Calculated volume per atom, band gap and effective hole mass of crystals of space group C2/m

The table lists the volume per atom, band gap and effective hole mass of 6 crystals of space group C2/m, calculated with r2SCAN in VASP 6.6.1.

```
crystal,volume per atom (Å³),band gap (eV),hole mass (mₑ)
InAlN2,10.6,2.12,0.6
Y2AlCu3O6,13.4,2.58,2.5
Mg3ZnW4N8,9.8,0.90,0.4
LiAgBi2I8,39.7,1.21,1.1
Al2AgAuO4,11.1,1.31,0.5
Y2Sc2GaN5,12.5,0.93,0.5
```

- The largest band gap in the table belongs to Y2AlCu3O6 (2.58 eV), the smallest to Mg3ZnW4N8 (0.90 eV).
- The band gap mostly follows the effective hole mass. A crystal whose effective hole mass is larger usually also has a larger band gap.
- LiAgBi2I8 goes against this tendency. Its effective hole mass is larger than that of InAlN2 (1.1 mₑ against 0.6 mₑ), yet its band gap is smaller (1.21 eV against 2.12 eV).